The table below lists the elastic constant C33, elastic constant C44, elastic constant C12 and volume per atom of 8 crystals that contain zinc, all calculated with LDA in GPAW 26.7.0.

\begin{tabular}{lrrrrr}
\hline
crystal & structure & C33 (GPa) & C44 (GPa) & C12 (GPa) & volume per atom (Å³) \\
\hline
CaZnSbF & P4/nmm & 82.61 & 2.4 & 26.0 & 18.53 \\
ZnHgTeSe & R3m & 98.20 & 17.2 & 38.5 & 27.22 \\
ZnCdSeS & R3m & 120.96 & 20.5 & 52.7 & 22.57 \\
Zn2CdSe3 & P3m1 & 120.18 & 21.4 & 47.2 & 23.23 \\
ZnHg3Te4 & P-4m2 & 63.44 & 24.5 & 29.5 & 31.46 \\
ZnGaInSe4 & I-4 & 62.46 & 29.9 & 41.6 & 23.93 \\
MgZnO2 & P-4m2 & 161.04 & 73.9 & 79.5 & 11.36 \\
ZnSiP2 & I-42d & 151.38 & 75.6 & 69.3 & 18.27 \\
\hline
\end{tabular}

Elastic constant C12 and elastic constant C33 broadly move in the same direction in this set: a higher elastic constant C12 tends to come with a higher elastic constant C33. ZnGaInSe4 and CaZnSbF go against the trend. The elastic constant C12 is higher for ZnGaInSe4 (41.6 GPa versus 26.0 GPa), but the elastic constant C33 of ZnGaInSe4 (62.46 GPa) is lower than that of CaZnSbF (82.61 GPa). If you sort by elastic constant C12, MgZnO2 comes out on top with 79.5 GPa and CaZnSbF at the bottom with 26.0 GPa.

LDA usually gives volumes slightly smaller than measured, and so densities slightly too high.